The following table gives calculated formation energy and band gap for 7 crystals that contain barium. The calculations used PBEsol as implemented in VASP. The mean atomic mass is determined by the formula and is independent of the calculations.

```
crystal	mean atomic mass (u)	formation energy (eV/atom)	band gap (eV)
BaSrCeSnO6 (Pmmm)	58	-2.740	2.3
BaPtSn (P2_13)	150	-0.847	0.0
BaSrVSbO6 (Pm)	49	-2.327	0.0
BaSr3Hg2Bi4 (Cm)	164	-0.710	0.0
Ba2AgSbO6 (I4/m)	60	-1.835	0.9
Ba3Hf2Te7 (I4/mmm)	139	-1.172	0.0
Ba3Ti2SnO9 (Amm2)	51	-2.954	2.3
```

The formation energy and the mean atomic mass tend to rise together in this table. Take BaSrVSbO6 and BaSrCeSnO6. The formation energy of BaSrVSbO6 is higher, -2.327 eV/atom against -2.740 eV/atom, but its mean atomic mass, 49 u, is lower than that of BaSrCeSnO6, 58 u. Measured band gaps are usually larger than those obtained with PBEsol.